### Point defects in crystals that contain palladium: distance to the site's neighbours, change in volume per atom and substitution energy

Here are 7 point defects in crystals that contain palladium. The columns show distance to the site's neighbours, change in volume per atom and substitution energy. These are calculated values. The method is PBEsol, and the program is VASP 6.6.1.

```
crystal,crystal structure,defect,mean distance to neighbours (Å),change in volume (%),substitution energy (eV)
Pd2Pt,P-3m1,"Ga-doped, cell of 27 atoms",2.725,-0.31,-1.74
CuPd,CsCl type,"Cd-doped, cell of 32 atoms",2.657,1.79,-0.52
Pd2Pt3,C2/m,"Ni-doped, cell of 30 atoms",2.714,-0.79,0.05
Pd,fcc,"Ru-doped, cell of 27 atoms",2.712,-0.31,0.64
PdPtS2,Pmm2,"Bi-doped, cell of 32 atoms",2.666,3.25,0.72
Ni4Pd3SiGe4,I4mm,"Co-doped, cell of 24 atoms",2.615,-1.53,0.98
Pd2Si,antifluorite,"As-doped, cell of 24 atoms",2.505,1.24,1.13
```

- The substitution energy and the distance to the site's neighbours tend to move in opposite directions. A higher substitution energy usually comes with a smaller distance to the site's neighbours.
- Not every pair fits. Ru-doped Pd has the higher substitution energy, 0.64 eV compared with −0.52 eV for Cd-doped CuPd. Its distance to the site's neighbours, 2.712 Å, is larger than the 2.657 Å of Cd-doped CuPd.
- Among these crystals, As-doped Pd2Si has the highest substitution energy. Ga-doped Pd2Pt has the lowest one.
- Averages help here. The 3 crystals that contain platinum reach a mean substitution energy of −0.32 eV. The rest give a mean of 0.56 eV.

The defects are neutral. Their energies refer to atoms exchanged with the pure elements.